This table gives calculated densities of states near the Fermi level for 6 crystals of space group F-43m. The calculations used PBE and were run in CP2K. The structures come from an earlier relaxation with PBEsol. Unlike the other columns, the mean atomic mass needs no calculation. The formula gives it.

| crystal | DOS within 0.2 eV of the Fermi level (states/eV per atom) | mean atomic mass (u) |
|---|---|---|
| ScHfCo4 | 1.1 | 76.53 |
| NaMg4Sc | 0.8 | 27.53 |
| YZrPt4 | 0.6 | 160.08 |
| MnFeCoGe | 0.6 | 60.59 |
| SrZrPt4 | 0.5 | 159.86 |
| BaInCuH6 | 0.1 | 35.75 |

Sorting by density of states near the Fermi level leaves the mean atomic mass scattered without a visible pattern. By density of states near the Fermi level, ScHfCo4 comes out on top with 1.1 states/eV per atom and BaInCuH6 at the bottom with 0.1 states/eV per atom.